### Densities of states near the Fermi level calculated for crystals of space group Pmm2

In this example, 10 crystals of space group Pmm2 are compared. Their densities of states near the Fermi level were calculated with LDA, using CP2K 2026.2. For the relaxation of the crystal structures, which was done before these calculations, PBE+D3(BJ) had been used. The column of mean atomic mass was not produced by the calculations. It is simply worked out from the formula.

```
crystal    mean atomic mass (u)  DOS within 0.2 eV of the Fermi level (states/eV per atom)
B4SbN3                       26                                                      0.285
B4AsN3                       20                                                      0.046
InAgSeO                      79                                                      0.240
Ni2PBr2Cl                    57                                                      0.416
GaAgSeO                      68                                                      0.304
AlAgSeO                      57                                                      0.127
InB3N4                       25                                                      0.118
ScAgSeO                      62                                                      0.221
B3SbN4                       26                                                      0.209
In2HSe2I                     86                                                      0.526
```

The highest density of states near the Fermi level in the table is found for In2HSe2I (0.526 states/eV per atom), and the lowest density of states near the Fermi level for B4AsN3 (0.046 states/eV per atom). As a rule, crystals with a higher mean atomic mass are seen to have a higher density of states near the Fermi level as well, although there are exceptions. An exception to this tendency is formed by InAgSeO and Ni2PBr2Cl. The mean atomic mass of InAgSeO is higher (79 u against 57 u), yet its density of states near the Fermi level (0.240 states/eV per atom) is lower than that of Ni2PBr2Cl (0.416 states/eV per atom).